This entry covers 7 films with (110) faces. Their minimum direct gap and electron affinity come from PBEsol calculations run in VASP. All calculations start from structures that had already been relaxed with r2SCAN.

\begin{tabular}{lrrrr}
\hline
crystal & crystal structure & film & minimum direct gap (eV) & electron affinity (eV) \\
\hline
MgO(110) & rock salt & 14.9 Å & 2.198 & 2.5 \\
AgGaS2(110) & I-42d & 8.2 Å & 1.816 & 4.3 \\
Pb7SeS6(110) & C2/m & 8.3 Å & 1.166 & 3.6 \\
SiGe(110) & zinc blende & 9.9 Å, H-capped & 0.968 & 3.5 \\
InSb(110) & zinc blende & 7.0 Å & 0.812 & 4.4 \\
ZrCoBi(110) & half-Heusler & 4.4 Å & 0.461 & 3.8 \\
NbN(110) & I4\_1md & 17.5 Å & 0.285 & 2.7 \\
\hline
\end{tabular}

The minimum direct gap and the electron affinity vary largely independently of each other across the table. InSb(110) has the largest electron affinity in the table, at 4.4 eV, and MgO(110) the smallest, at 2.5 eV.